Here are the density and maximum zone-centre phonon frequency without LO shift I calculated for 12 crystals that contain magnesium, using SevenNet-l3i5+D3(BJ) as implemented in SevenNet 0.13.0.

```
crystal                structure  density (g/cm³)  max. phonon at Γ, no LO shift (cm⁻¹)
MgSn5O6                       Cm             5.65                                   518
Mg4Al6SO12                 I-43m             2.54                                   818
MgZnSi2O6                 Pmc2_1             4.83                                   796
Mg3Cd3Se2S4                   Cm             4.91                                   275
Mg2PI                        R3m             3.04                                   438
Mg3CdF8                     Pmmm             3.78                                   557
KMgF3           cubic perovskite             3.09                                   457
MgZnGe2O6                 Pmc2_1             5.82                                   720
MgZnSn2O6                 Pmc2_1             6.27                                   688
Mg2ZrHfO6                 P4/mmm             5.05                                   849
Mg3Ti2ZnSi2O12                P1             3.65                                   976
MgTiSe3                     P4mm             3.75                                   423
```

The maximum zone-centre phonon frequency without LO shift and the density do not seem to be connected in any obvious way here. Mg3Ti2ZnSi2O12 comes out with the highest maximum zone-centre phonon frequency without LO shift in the table (976 cm⁻¹), and Mg3Cd3Se2S4 with the lowest maximum zone-centre phonon frequency without LO shift (275 cm⁻¹).